## Calculated transverse speed of sound, mean nearest-neighbour distance and elastic constant C11 for crystals of space group P-6m2 that contain silicon

Calculations with PET-OMat-S in UPET give the transverse speed of sound, mean nearest-neighbour distance and elastic constant C11 of 16 crystals of space group P-6m2 that contain silicon. The table collects the results.

```
crystal      transverse speed of sound (km/s)  mean nearest-neighbour distance (Å)  C11 (GPa)
SiC                                      7.93                                1.770      518.8
Cr6AlSiC4                                4.54                                2.071      344.7
HfCo6Si3Ge3                              3.59                                2.390      314.3
Fe7Si4                                   3.13                                2.320      302.6
TiCo6Si2Ge4                              3.75                                2.411      299.0
Ru3MoSi4                                 3.57                                2.478      288.0
Mn3Fe3Si2                                3.06                                2.513      278.1
RuMo3Si4                                 3.65                                2.491      270.1
TiNi6Si4                                 3.32                                2.303      267.4
Co3SiGe                                  2.77                                2.286      261.1
Ti4SiGe                                  3.77                                2.600      230.8
TiMoSi2                                  3.76                                2.572      201.7
ScZnSi                                   3.15                                2.562      200.0
NaYNi4Si2                                2.64                                2.457      184.2
Lu2NiSi3                                 2.40                                2.524      170.7
SiSn                                     2.82                                2.505      102.8
```

The mean nearest-neighbour distance reaches its maximum for Ti4SiGe and its minimum for SiC. The two values are 2.600 Å and 1.770 Å. On the whole, the elastic constant C11 is lower where the mean nearest-neighbour distance is larger. This is a tendency, not a law.

Not every pair follows this. Ti4SiGe has a mean nearest-neighbour distance of 2.600 Å, and SiSn one of 2.505 Å. The elastic constant C11 of Ti4SiGe is higher, however, at 230.8 GPa compared with 102.8 GPa. Another exception appears when TiCo6Si2Ge4 is compared with Co3SiGe. TiCo6Si2Ge4 has a larger mean nearest-neighbour distance (2.411 Å against 2.286 Å). Its elastic constant C11 is still higher (299.0 GPa against 261.1 GPa). In mean nearest-neighbour distance, Ru3MoSi4 and SiSn are nearly alike, at 2.478 Å and 2.505 Å. In elastic constant C11 they differ clearly, at 288.0 GPa and 102.8 GPa.